## Computed volume per atom and formation energy for crystals of three elements

Below are 14 crystals of three elements. For each one the table gives the volume per atom and formation energy, as calculated with PET-OMat-S in UPET 0.3.1.

| crystal | volume per atom (Å³) | formation energy (eV/atom) |
|---|---|---|
| Sc5In2N7 (I4/mmm) | 12.0 | -1.299 |
| Al7InN8 (P3m1) | 11.2 | -1.243 |
| Cd4Te3Se (Cc) | 34.7 | -0.493 |
| PdSbTe (P2_13) | 24.4 | -0.378 |
| LiPSe2 (P4/mmm) | 18.2 | -0.349 |
| NaCu4Se4 (P-3m1) | 19.8 | -0.302 |
| CdHg3S4 (P3m1) | 26.8 | -0.254 |
| Co6AsP (C2) | 11.3 | -0.183 |
| TaNbSi2 (R-3m) | 17.2 | -0.134 |
| FeNiRh2 (P-6m2) | 12.5 | 0.025 |
| Si4Ge5Sn (Imm2) | 23.3 | 0.048 |
| Ta6SnPb (Pm-3) | 19.1 | 0.122 |
| TaWC2 (P3m1) | 13.6 | 0.226 |
| Ge2Sn5C3 (R3m) | 21.4 | 0.635 |

There is no obvious link between volume per atom and formation energy among these crystals. Al7InN8 and Co6AsP have nearly the same volume per atom (11.2 Å³ and 11.3 Å³), but their formation energy differs clearly: -1.243 eV/atom against -0.183 eV/atom. The 3 crystals that contain selenium have a mean volume per atom of 24.2 Å³. The rest average 17.5 Å³.